The table below lists the work function and mean nearest-neighbour distance of 11 films with (110) faces, calculated with PBEsol in GPAW.

| crystal | crystal structure | film | work function (eV) | mean nearest-neighbour distance (Å) |
|---|---|---|---|---|
| W3Mo2(110) | C2/m | 4.2 Å | 4.3 | 2.47 |
| Cu(110) | fcc | 10.1 Å | 4.6 | 2.48 |
| Ga2Pt(110) | antifluorite | 6.3 Å | 4.7 | 2.54 |
| TaW(110) | Cmme | 7.9 Å | 4.1 | 2.63 |
| W(110) | bcc | 11.2 Å | 4.9 | 2.68 |
| Hf2Pd(110) | I4/mmm | 4.6 Å | 4.0 | 2.68 |
| CdSe(110) | rock salt | 6.0 Å | 4.9 | 2.76 |
| YSc2Cu3(110) | – | 7 Å, Sc at the surface | 3.5 | 2.77 |
| AuPd(110) | P4/mmm | 8.0 Å | 5.4 | 2.79 |
| Ag(110) | fcc | 7.2 Å | 4.3 | 2.80 |
| YRh(110) | CsCl type | 9.6 Å | 3.6 | 2.84 |

In this set of crystals, the mean nearest-neighbour distance does not follow the work function in any clear way. For mean nearest-neighbour distance, the extremes are YRh(110) with 2.84 Å and W3Mo2(110) with 2.47 Å.